Net spin moments per atom in crystals of three elements, computed values

Here you find calculated net spin moments per atom for 12 crystals of three elements. The method is HSE03, and the program is the unnamed code. The crystal structures were relaxed beforehand with another method, PBEsol. The column with mean atomic mass is not a result of the calculations. It follows directly from the formula.

| crystal | structure | mean atomic mass (u) | net moment per atom (μB) |
|---|---|---|---|
| CePdAs | P6_3/mmc | 107.15 | 0.34 |
| DyTaO4 | P2/c | 67.91 | 0.83 |
| NbRuO4 | I-4m2 | 43.00 | 0.17 |
| Mn3CdGe2 | P6/mmm | 70.41 | 1.61 |
| NbVO4 | P-4m2 | 34.64 | 0.33 |
| LiMn2O4 | Imma | 25.83 | 1.00 |
| Mn3AgN | P-4m2 | 57.34 | 0.00 |
| TiAlO3 | R3c | 24.57 | 0.20 |
| BaMnSn2 | I4/mmm | 107.42 | 0.06 |
| La2Mn2O7 | Fd-3m | 45.43 | 0.55 |
| CsCrF4 | P-62m | 43.48 | 0.50 |
| MgCrO2 | R-3m | 27.07 | 0.50 |

Mn3AgN has the smallest net spin moment per atom of all entries. Mn3CdGe2 has the largest net spin moment per atom. Net spin moment per atom and mean atomic mass seem unrelated in this set of crystals. Neither follows the other in a clear way.